Comparing effective hole masses among crystals of space group Pmm2

For 6 crystals of space group Pmm2, we collect here the effective hole masses as calculated with PBEsol using GPAW 26.7.0. The structures used here come from a prior relaxation with PBE. Note on the columns: the mean atomic mass is derived from the formula, not from the calculations.

```
crystal      hole mass (mₑ)  mean atomic mass (u)
Mg2Cd2TeSe3           0.609                 79.74
TiSnPb2O6             0.597                 67.70
CdPb3Te3S             0.558                143.61
Mg3CdTe3S             0.535                 75.02
YScAl2N4              0.419                 30.48
ZnCd2TeSeS            0.138                 88.14
```

At one end of the range sits Mg2Cd2TeSe3, with an effective hole mass of 0.609 mₑ. At the other end is ZnCd2TeSeS, with 0.138 mₑ. For these crystals, the mean atomic mass and the effective hole mass appear to vary independently of each other.

Calculations of this kind do not tell us whether all of these crystals can actually be made, and some of them exist only on paper.